Using RPBE as implemented in GPAW, we computed the mean nearest-neighbour distance, band gap and formation energy of 7 crystals of space group R-3m. The table below summarizes these values.

```
crystal  mean nearest-neighbour distance (Å)  band gap (eV)  formation energy (eV/atom)
ScInN2                                  2.30            1.9                      −0.597
CuIr                                    2.67            0.0                       0.105
WMo                                     2.74            0.0                       0.386
InAlN2                                  2.17            1.6                      −0.119
GaP                                     2.34            0.9                      −0.283
NaSbF4                                  2.33            3.7                      −2.306
Ge2B13                                  1.82            0.0                       0.336
```

As a rule, though not without exceptions, a larger band gap goes along with a lower formation energy in this set. The trend does not hold for InAlN2 and GaP. Although the band gap of InAlN2, 1.6 eV, is larger than that of GaP, 0.9 eV, its formation energy is higher, at −0.119 eV/atom against −0.283 eV/atom.